# Calculated defect formation energy, outward shift of the neighbours and maximum shift of a host atom of oxygen vacancies in crystals that contain oxygen

For 19 oxygen vacancies in crystals that contain oxygen, defect formation energy, outward shift of the neighbours and maximum shift of a host atom were calculated with r2SCAN in VASP and are tabulated below.

| crystal | crystal structure | defect | defect formation energy (eV) | mean outward shift of neighbours (Å) | max. shift of a host atom (Å) |
|---|---|---|---|---|---|
| SiO2 | P4_2/mnm | O vacancy, cell of 23 atoms | 2.595 | -0.05 | 0.080 |
| CsSbP2O8 | P-3 | O vacancy (4-fold site), cell of 35 atoms | 4.125 | -0.12 | 0.117 |
| BaSr2Ti3O9 | P-3m1 | O vacancy (site 2 of 2), cell of 29 atoms | 5.839 | 0.14 | 0.141 |
| Al2O3 | R-3 | O vacancy, cell of 39 atoms | 1.904 | -0.03 | 0.149 |
| SrCaTi2O6 | I-42m | O vacancy (site 2 of 2), cell of 39 atoms | 5.956 | 0.08 | 0.104 |
| Sr2MnO4 | I4/mmm | O vacancy (next to 1 Mn), cell of 27 atoms | 4.111 | 0.11 | 0.193 |
| Rb2Sn2O3 | R-3m | O vacancy, cell of 27 atoms | 4.287 | -0.23 | 0.225 |
| PtO2 | Pnnm | O vacancy, cell of 23 atoms | 2.816 | -0.08 | 0.085 |
| K2ZrO3 | Pnma | O vacancy (next to 2 Zr), cell of 23 atoms | 6.607 | 0.07 | 0.104 |
| ZnCdO2 | R3m | O vacancy (next to 1 Cd and 3 Zn), cell of 27 atoms | 3.528 | -0.01 | 0.451 |
| Ba3Mn2O8 | R-3m | O vacancy (5-fold site), cell of 25 atoms | 3.699 | 0.85 | 0.851 |
| Zr3TiO8 | I-42m | O vacancy (3-fold site), cell of 23 atoms | 6.164 | -0.02 | 0.200 |
| Mg3Zn5O8 | Pm | O vacancy (site 4 of 8), cell of 31 atoms | 4.251 | -0.17 | 0.254 |
| Si2GeSnO8 | Pm | O vacancy (site 7 of 8), cell of 47 atoms | 3.669 | -0.04 | 0.198 |
| BaCaTi2O6 | Amm2 | O vacancy (3-fold site), cell of 29 atoms | 5.437 | 0.00 | 0.258 |
| Ge4PbO9 | C2 | O vacancy (site 5 of 5), cell of 27 atoms | 3.889 | -0.27 | 0.269 |
| TiSi2GeO8 | Immm | O vacancy (next to 2 Si and 1 Ti), cell of 35 atoms | 6.158 | 0.29 | 0.380 |
| ZrHf3O8 | Pmm2 | O vacancy (site 3 of 6), cell of 23 atoms | 6.664 | -0.06 | 0.095 |
| Ba2ZnWO6 | Fm-3m | O vacancy, cell of 39 atoms | 5.704 | -0.37 | 0.736 |

No clear link between the outward shift of the neighbours and the defect formation energy appears here. The largest outward shift of the neighbours belongs to the O vacancy in Ba3Mn2O8 (0.85 Å), the smallest to the O vacancy in Ba2ZnWO6 (-0.37 Å).